## Crystals that contain nitrogen: volume per atom and formation energy

The table below lists the volume per atom and formation energy of 17 crystals that contain nitrogen. All values were calculated with PET-OMAD-S in UPET 0.3.1. The calculations describe each crystal as given, but they do not tell whether all of them can be made. Some of them exist only on paper.

```
crystal,structure,volume per atom (Å³),formation energy (eV/atom)
AlInSn4N2,P-6m2,19.3,0.268
SiGeC4N8,P-43m,22.2,-0.021
Ga2In2As3N,Fmm2,21.7,-0.160
W2MoN3,P3m1,11.5,-0.269
AlGa2In3N6,P31m,13.3,-0.377
Cd2SiGeN4,P2_1,12.4,-0.394
Mg3SiGe2N6,P31m,11.6,-0.654
Ca2InN,Cmcm,21.4,-0.779
Ba3SbN,P6_3/mmc,32.2,-0.878
HfNbCN,P-6m2,13.3,-0.999
ZrSi2N4,spinel,10.1,-1.075
Y2GaN3,Cm,15.0,-1.192
HfNb5N6,Cmmm,10.7,-1.319
ZrNb3N4,Pm-3m,10.8,-1.368
YScAlN3,P2/c,11.3,-1.609
Ti5Nb2N7,C2/m,9.7,-1.745
Zr3Ti2N5,R-3m,10.8,-1.930
```

Crystals with a higher formation energy tend to have a larger volume per atom as well. Compare W2MoN3 with Ba3SbN: although W2MoN3 has the higher formation energy, -0.269 eV/atom as opposed to -0.878 eV/atom, its volume per atom (11.5 Å³) is smaller than that of Ba3SbN (32.2 Å³).

In the formation energy column, the top value is found for AlInSn4N2 and the bottom value for Zr3Ti2N5, 0.268 eV/atom and -1.930 eV/atom respectively. For the 4 crystals that contain indium, the formation energy averages -0.262 eV/atom. The others average -1.035 eV/atom.